A table of lattice parameter a, bulk modulus and transverse speed of sound for crystals of space group P4/mmm

Take 8 crystals of space group P4/mmm. Their lattice parameter a, bulk modulus and transverse speed of sound were worked out with PET-MAD-S 1.6+D3(BJ) in UPET, and that is what the table shows.

| crystal | a (Å) | bulk modulus (GPa) | transverse speed of sound (km/s) |
|---|---|---|---|
| Ba2ZrSnO6 | 4.168 | 156 | 3.931 |
| Al2InF9 | 3.846 | 118 | 3.954 |
| ScAl2F9 | 3.785 | 116 | 4.684 |
| SrCa2AsN | 4.738 | 62 | 3.614 |
| SrCa2SbN | 4.853 | 60 | 3.394 |
| NaAgCl2 | 3.919 | 41 | 1.852 |
| Li6SbAs | 4.399 | 39 | 3.175 |
| CsKF2 | 4.038 | 26 | 1.434 |

ScAl2F9 comes out with the highest transverse speed of sound in the table, 4.684 km/s, while CsKF2 has the lowest, 1.434 km/s. Looking across the table, a higher bulk modulus tends to come with a higher transverse speed of sound. Compare Ba2ZrSnO6 with ScAl2F9. The bulk modulus is higher for Ba2ZrSnO6 (156 GPa against 116 GPa), but the transverse speed of sound of Ba2ZrSnO6 is lower (3.931 km/s against 4.684 km/s).

These calculations don't tell us whether all of these crystals can actually be made, and some of them exist only on paper.